The table lists the volume per atom and density of states near the Fermi level of 17 crystals that contain tungsten, calculated with PBE in Quantum ESPRESSO.

```json
[
  {"crystal": "TiW3", "structure": "P2/m", "volume per atom (Å³)": 16.0, "DOS within 0.2 eV of the Fermi level (states/eV per atom)": 0.916},
  {"crystal": "VW", "structure": "Cmmm", "volume per atom (Å³)": 14.8, "DOS within 0.2 eV of the Fermi level (states/eV per atom)": 0.912},
  {"crystal": "TaW", "structure": "CsCl type", "volume per atom (Å³)": 17.0, "DOS within 0.2 eV of the Fermi level (states/eV per atom)": 0.736},
  {"crystal": "WSe3", "structure": "ReO3 type", "volume per atom (Å³)": 30.1, "DOS within 0.2 eV of the Fermi level (states/eV per atom)": 0.716},
  {"crystal": "GaW3C", "structure": "Pm-3m", "volume per atom (Å³)": 14.3, "DOS within 0.2 eV of the Fermi level (states/eV per atom)": 0.543},
  {"crystal": "Ti3WSi4", "structure": "Pmm2", "volume per atom (Å³)": 14.9, "DOS within 0.2 eV of the Fermi level (states/eV per atom)": 0.507},
  {"crystal": "HfVWC3", "structure": "P3m1", "volume per atom (Å³)": 10.6, "DOS within 0.2 eV of the Fermi level (states/eV per atom)": 0.465},
  {"crystal": "Nb4WC5", "structure": "R-3m", "volume per atom (Å³)": 11.1, "DOS within 0.2 eV of the Fermi level (states/eV per atom)": 0.440},
  {"crystal": "CsWN2F", "structure": "P4/mmm", "volume per atom (Å³)": 15.0, "DOS within 0.2 eV of the Fermi level (states/eV per atom)": 0.396},
  {"crystal": "WMoN2", "structure": "P6_3/mmc", "volume per atom (Å³)": 10.2, "DOS within 0.2 eV of the Fermi level (states/eV per atom)": 0.361},
  {"crystal": "Ta3WN4", "structure": "P2/m", "volume per atom (Å³)": 10.7, "DOS within 0.2 eV of the Fermi level (states/eV per atom)": 0.350},
  {"crystal": "Ti2V2WC5", "structure": "R3m", "volume per atom (Å³)": 9.7, "DOS within 0.2 eV of the Fermi level (states/eV per atom)": 0.340},
  {"crystal": "HfCrWC3", "structure": "P3m1", "volume per atom (Å³)": 10.6, "DOS within 0.2 eV of the Fermi level (states/eV per atom)": 0.314},
  {"crystal": "Al3WN4", "structure": "P2/m", "volume per atom (Å³)": 9.2, "DOS within 0.2 eV of the Fermi level (states/eV per atom)": 0.265},
  {"crystal": "Zr4WC5", "structure": "R-3m", "volume per atom (Å³)": 12.4, "DOS within 0.2 eV of the Fermi level (states/eV per atom)": 0.240},
  {"crystal": "W2MoC3", "structure": "P-6m2", "volume per atom (Å³)": 10.5, "DOS within 0.2 eV of the Fermi level (states/eV per atom)": 0.177},
  {"crystal": "ReWO6", "structure": "P4/mmm", "volume per atom (Å³)": 13.8, "DOS within 0.2 eV of the Fermi level (states/eV per atom)": 0.165}
]
```

The density of states near the Fermi level tends to increase with the volume per atom: crystals whose volume per atom is larger mostly have a higher density of states near the Fermi level. One deviation concerns ReWO6 and WMoN2: with 13.8 Å³ against 10.2 Å³, ReWO6 has the larger volume per atom, yet its density of states near the Fermi level, 0.165 states/eV per atom, is lower than the 0.361 states/eV per atom of WMoN2. The highest density of states near the Fermi level in the table is found for TiW3, with 0.916 states/eV per atom. The lowest density of states near the Fermi level is that of ReWO6, with 0.165 states/eV per atom. For VW and Ti3WSi4, the volume per atom differs only slightly (14.8 Å³ against 14.9 Å³), whereas the density of states near the Fermi level differs considerably (0.912 states/eV per atom against 0.507 states/eV per atom).